**Band gap and effective electron mass of crystals of three elements: calculated values**

The following table presents the band gap and effective electron mass of 6 crystals of three elements, as calculated with rev-vdW-DF2 using VASP 6.6.1. The calculations rest on crystal structures obtained beforehand by relaxation with PBE+D3(BJ). The column for mean atomic mass is derived from the composition of each crystal rather than from the calculations.

```json
[
  {"crystal": "Ga5InTe6", "structure": "Cm", "band gap (eV)": 0.6, "electron mass (mₑ)": 0.13, "mean atomic mass (u)": 102.42},
  {"crystal": "AlIn3Se4", "structure": "P3m1", "band gap (eV)": 0.6, "electron mass (mₑ)": 0.10, "mean atomic mass (u)": 85.92},
  {"crystal": "Sn4Se5S3", "structure": "Pm", "band gap (eV)": 0.5, "electron mass (mₑ)": 0.28, "mean atomic mass (u)": 80.49},
  {"crystal": "Nb2Br5Cl3", "structure": "Cm", "band gap (eV)": 0.8, "electron mass (mₑ)": 1.90, "mean atomic mass (u)": 69.17},
  {"crystal": "ZrSeS", "structure": "P3m1", "band gap (eV)": 0.4, "electron mass (mₑ)": 0.51, "mean atomic mass (u)": 67.42},
  {"crystal": "AlAgCl4", "structure": "C2/m", "band gap (eV)": 2.8, "electron mass (mₑ)": 0.38, "mean atomic mass (u)": 46.11}
]
```

- The values of the effective electron mass span the interval between 0.10 mₑ, found for AlIn3Se4, and 1.90 mₑ, found for Nb2Br5Cl3.
- In general, the mean atomic mass tends to be lower where the effective electron mass is larger.
- Nb2Br5Cl3 and AlAgCl4 do not follow the tendency. The effective electron mass is 1.90 mₑ for Nb2Br5Cl3 and 0.38 mₑ for AlAgCl4, so larger for Nb2Br5Cl3, while the mean atomic mass of Nb2Br5Cl3 (69.17 u) is higher than that of AlAgCl4 (46.11 u).